## Effective hole mass and minimum direct gap of crystals of four elements

Each row of the table belongs to one of 9 crystals of four elements and shows its effective hole mass and minimum direct gap, as CP2K 2026.2 calculates them with PBE+D3. A relaxation with PBE+D3(BJ) precedes these calculations and supplies the structures.

| crystal | structure | hole mass (mₑ) | minimum direct gap (eV) |
|---|---|---|---|
| Ga5In3TeSe7 | Cm | 0.150 | 0.443 |
| Ga8Te3Se3S2 | Cm | 0.214 | 0.595 |
| GaInSeS | R3m | 0.246 | 0.758 |
| AlB5PN5 | Amm2 | 0.434 | 1.299 |
| Sb4S4I3Br | Pm | 1.008 | 1.458 |
| ZnHgH3F | Amm2 | 0.493 | 1.913 |
| CdHgH3F | Amm2 | 0.480 | 2.058 |
| Al2SbAsO8 | P222 | 4.868 | 2.637 |
| Ca3Ga2Cl2O5 | I4/mmm | 1.413 | 3.349 |

The smallest effective hole mass belongs to Ga5In3TeSe7 (0.150 mₑ), the largest effective hole mass to Al2SbAsO8 (4.868 mₑ). Crystals with a larger minimum direct gap mostly have a larger effective hole mass as well. Compare CdHgH3F with Sb4S4I3Br: the minimum direct gap is 2.058 eV for CdHgH3F and 1.458 eV for Sb4S4I3Br, while the effective hole mass is 0.480 mₑ and 1.008 mₑ. So the crystal with the larger minimum direct gap here has the smaller effective hole mass.